Table of electron affinity and ionisation energy for films that contain cadmium

None of the values in this table are measured. The electron affinity and ionisation energy of these 8 films that contain cadmium come from r2SCAN+D3(BJ) calculations carried out in the unnamed code.

```
crystal          crystal structure    film  electron affinity (eV)  ionisation energy (eV)
CdSO4(100)                  Pmn2_1  13.0 Å                   4.284                   7.919
CdF2(110)                 fluorite  21.0 Å                   4.049                   7.636
ZnCdSeS(11-20)                 R3m  12.0 Å                   3.990                   5.909
ZnCd2Se2S(100)               I-4m2   6.3 Å                   3.846                   5.835
ScInCdO4(11-20)                R3m   8.5 Å                   3.625                   5.645
Zn4CdTe4Se(100)               Imm2   6.4 Å                   3.517                   5.526
CdCN2(11-20)                  R-3m  15.9 Å                   2.497                   5.045
BaCdPF(100)                 P4/nmm   8.7 Å                   2.272                   3.705
```

The electron affinity runs from 2.272 eV for BaCdPF(100) up to 4.284 eV for CdSO4(100). Here the order by electron affinity and the order by ionisation energy are identical for every crystal in the table. CdF2(110) and ZnCdSeS(11-20) have nearly the same electron affinity, 4.049 eV and 3.990 eV, but clearly different ionisation energies: 7.636 eV and 5.909 eV.